FLEUR was used to calculate the minimum direct gaps of 9 crystals that contain niobium with PBE, and the results were entered in the table. The geometries used here came from an earlier relaxation with PBEsol. The mean atomic mass listed for each crystal followed from its formula and was not computed.

| crystal | minimum direct gap (eV) | mean atomic mass (u) |
|---|---|---|
| TaNb3N4 (C2) | 0.682 | 64.46 |
| KNbO3 (cubic perovskite) | 2.234 | 36.00 |
| MgTaNbO6 (P4_2nm) | 2.625 | 43.79 |
| K3Ta2NbO9 (P4/mmm) | 2.265 | 47.74 |
| NbSbO4 (Cmmm) | 0.492 | 46.44 |
| NbN (I4_1md) | 0.674 | 53.46 |
| LiNbF6 (R-3) | 5.510 | 26.73 |
| LiNbO3 (R-3) | 4.001 | 29.57 |
| LaNbO4 (P-4m2) | 2.083 | 49.30 |

The largest minimum direct gap was calculated for LiNbF6, at 5.510 eV, and the smallest minimum direct gap for NbSbO4, at 0.492 eV. The table showed a tendency for crystals of larger minimum direct gap to have a lower mean atomic mass. An exception was TaNb3N4: its minimum direct gap of 0.682 eV was larger than the 0.492 eV of NbSbO4, yet its mean atomic mass, 64.46 u, was higher than that of NbSbO4, 46.44 u.